### Computed ionisation energy, electron affinity, band gap and mean nearest-neighbour distance for films that contain gallium

Calculations with r2SCAN in VASP 6.6.1 have now been completed for 16 films that contain gallium, and the table presents the resulting ionisation energy, electron affinity, band gap and mean nearest-neighbour distance.

```json
[
  {"crystal": "Ga3In2SbAs4(100)", "crystal structure": "I-4m2", "film": "4.2 Å", "ionisation energy (eV)": 4.717, "electron affinity (eV)": 3.86, "band gap (eV)": 0.86, "mean nearest-neighbour distance (Å)": 2.47},
  {"crystal": "Ga2In3As3P2(11-20)", "crystal structure": "R3m", "film": "8.3 Å", "ionisation energy (eV)": 5.309, "electron affinity (eV)": 3.81, "band gap (eV)": 1.50, "mean nearest-neighbour distance (Å)": 2.47},
  {"crystal": "Ga5As4P(100)", "crystal structure": "Imm2", "film": "6.0 Å", "ionisation energy (eV)": 5.330, "electron affinity (eV)": 4.78, "band gap (eV)": 0.55, "mean nearest-neighbour distance (Å)": 2.40},
  {"crystal": "Al2GaSb3(11-20)", "crystal structure": "P3m1", "film": "4.3 Å", "ionisation energy (eV)": 5.264, "electron affinity (eV)": 3.67, "band gap (eV)": 1.60, "mean nearest-neighbour distance (Å)": 2.61},
  {"crystal": "AlGa2As2P(010)", "crystal structure": "Cm", "film": "5.9 Å", "ionisation energy (eV)": 5.518, "electron affinity (eV)": 4.88, "band gap (eV)": 0.64, "mean nearest-neighbour distance (Å)": 2.38},
  {"crystal": "Ga3AlAs4(11-20)", "crystal structure": "P3m1", "film": "8.0 Å", "ionisation energy (eV)": 5.529, "electron affinity (eV)": 3.77, "band gap (eV)": 1.76, "mean nearest-neighbour distance (Å)": 2.42},
  {"crystal": "Al2GaAs3(11-20)", "crystal structure": "P3m1", "film": "8.0 Å", "ionisation energy (eV)": 5.515, "electron affinity (eV)": 4.07, "band gap (eV)": 1.45, "mean nearest-neighbour distance (Å)": 2.43},
  {"crystal": "AlGaAsP(11-20)", "crystal structure": "P3m1", "film": "7.9 Å", "ionisation energy (eV)": 5.670, "electron affinity (eV)": 3.69, "band gap (eV)": 1.98, "mean nearest-neighbour distance (Å)": 2.36},
  {"crystal": "GaAgO2(11-20)", "crystal structure": "R-3m", "film": "4.5 Å", "ionisation energy (eV)": 5.432, "electron affinity (eV)": 4.21, "band gap (eV)": 1.22, "mean nearest-neighbour distance (Å)": 1.92},
  {"crystal": "AlGaIn4N6(010)", "crystal structure": "Cm", "film": "15.3 Å", "ionisation energy (eV)": 5.297, "electron affinity (eV)": 4.31, "band gap (eV)": 0.98, "mean nearest-neighbour distance (Å)": 1.99},
  {"crystal": "GaB2N3(100)", "crystal structure": "Imm2", "film": "6.8 Å", "ionisation energy (eV)": 5.933, "electron affinity (eV)": 3.50, "band gap (eV)": 2.44, "mean nearest-neighbour distance (Å)": 1.58},
  {"crystal": "AlGa2P3(100)", "crystal structure": "C2", "film": "5.8 Å", "ionisation energy (eV)": 5.711, "electron affinity (eV)": 4.93, "band gap (eV)": 0.79, "mean nearest-neighbour distance (Å)": 2.33},
  {"crystal": "GaInP2(11-20)", "crystal structure": "R3m", "film": "8.0 Å", "ionisation energy (eV)": 5.541, "electron affinity (eV)": 3.91, "band gap (eV)": 1.63, "mean nearest-neighbour distance (Å)": 2.39},
  {"crystal": "GaIn4As5(100)", "crystal structure": "I-4", "film": "14.2 Å", "ionisation energy (eV)": 4.796, "electron affinity (eV)": 3.80, "band gap (eV)": 1.00, "mean nearest-neighbour distance (Å)": 2.59},
  {"crystal": "AlGa2As3(11-20)", "crystal structure": "P3m1", "film": "4.0 Å", "ionisation energy (eV)": 5.624, "electron affinity (eV)": 3.60, "band gap (eV)": 2.02, "mean nearest-neighbour distance (Å)": 2.39},
  {"crystal": "MgScGaO4(11-20)", "crystal structure": "R3m", "film": "4.9 Å", "ionisation energy (eV)": 5.788, "electron affinity (eV)": 2.23, "band gap (eV)": 3.55, "mean nearest-neighbour distance (Å)": 1.93}
]
```

Of the crystals in the table, GaB2N3(100) has the highest ionisation energy, at 5.933 eV, and Ga3In2SbAs4(100) the lowest, at 4.717 eV. On the whole, mean nearest-neighbour distance and ionisation energy move in opposite directions across the table, although individual crystals depart from this. Ga3AlAs4(11-20) and AlGaIn4N6(010) form an exception: the larger mean nearest-neighbour distance belongs to Ga3AlAs4(11-20) (2.42 Å, compared with 1.99 Å), whereas its ionisation energy (5.529 eV) is higher than that of AlGaIn4N6(010) (5.297 eV). A similar departure is observed when AlGa2As3(11-20) is compared with GaAgO2(11-20). The mean nearest-neighbour distance is larger for AlGa2As3(11-20) (2.39 Å) than for GaAgO2(11-20) (1.92 Å), whereas the ionisation energy of AlGa2As3(11-20) (5.624 eV) is higher than that of GaAgO2(11-20) (5.432 eV). The 5 crystals that contain indium have a mean ionisation energy of 5.132 eV, compared with 5.574 eV for the others.